For 9 crystals of space group Imm2, the effective electron mass and band gap were calculated with PBE+D3(BJ), using VASP. The results are collected in the following table.

| crystal | electron mass (mₑ) | band gap (eV) |
|---|---|---|
| Li3AgAuH5 | 0.41 | 0.53 |
| WMoTe2Se2 | 0.49 | 0.66 |
| W3MoO8 | 0.64 | 0.72 |
| Li3AgAuBr5 | 0.40 | 0.92 |
| Li3AgAuCl5 | 0.57 | 0.96 |
| Cd3Pb5O8 | 0.47 | 1.34 |
| Al3B5N8 | 0.58 | 1.65 |
| Au4Br3Cl | 0.19 | 1.69 |
| Sc2CO5 | 1.80 | 2.17 |

The values of the band gap spanned the range between Li3AgAuH5, with 0.53 eV, and Sc2CO5, with 2.17 eV. The band gap and the effective electron mass did not show any clear connection here.